Using the unnamed code with PBE, I calculated the density and volume per atom of 9 crystals of three elements, as listed below. The mean atomic mass did not need a calculation and simply followed from the chemical formula.

```
crystal   structure  mean atomic mass (u)  density (g/cm³)  volume per atom (Å³)
KYMg6          Amm2                 34.23             2.06                 27.65
CaAlO          Immm                 27.69             2.08                 22.14
Sc2Si2Se     I4/mmm                 45.01             2.31                 32.40
In2Te2S      P4/mmm                103.38             4.97                 34.56
BaZr2O5        Cmmm                 49.97             5.67                 14.64
PtBF6           R-3                 39.98             6.30                 10.54
TaNbO          Pmmn                 96.62             8.56                 18.75
Pd2Bi2Te       R-3m                151.68             9.82                 25.66
Ta3TeH2       P-3m1                112.08            13.55                 13.73
```

There was a general tendency for a higher density to go with a higher mean atomic mass. This did not hold for PtBF6 compared with In2Te2S. With a higher density of 6.30 g/cm³ against 4.97 g/cm³, PtBF6 still had a lower mean atomic mass, 39.98 u against 103.38 u. Density is the mean atomic mass over the volume per atom. For In2Te2S the volume per atom was 34.56 Å³, against 10.54 Å³ for PtBF6, which was enough to make In2Te2S the less dense crystal even with its heavier atoms. The densities here were likely slightly low, since PBE usually gives volumes a little larger than measured.